**Mean nearest-neighbour distance and minimum direct gap for a set of crystals of three elements**

The table below gives the mean nearest-neighbour distance and minimum direct gap of 6 crystals of three elements, calculated with vdW-DF-C09 in SIESTA. The mean atomic mass is simply derived from the formula and is not a calculated result.

| crystal | mean nearest-neighbour distance (Å) | mean atomic mass (u) | minimum direct gap (eV) |
|---|---|---|---|
| Al3Sb2P (P3m1) | 2.53 | 59.2 | 0.34 |
| LiBiS2 (Amm2) | 2.59 | 70.0 | 1.36 |
| Zn2SeS (R3m) | 2.34 | 60.4 | 1.59 |
| KYS2 (R-3m) | 2.84 | 48.0 | 2.82 |
| LiH2N (P4_2/ncm) | 1.32 | 5.7 | 3.41 |
| LaYO3 (P3m1) | 2.31 | 55.2 | 4.34 |

Crystals with a larger minimum direct gap tend, on the whole, to have a lower mean atomic mass. For LiBiS2 and Al3Sb2P the tendency is reversed. The minimum direct gap is 1.36 eV for LiBiS2 and 0.34 eV for Al3Sb2P, while the mean atomic mass is 70.0 u and 59.2 u, so that the mean atomic mass of LiBiS2 is higher despite its larger minimum direct gap. The minimum direct gap ranges from 0.34 eV for Al3Sb2P to 4.34 eV for LaYO3.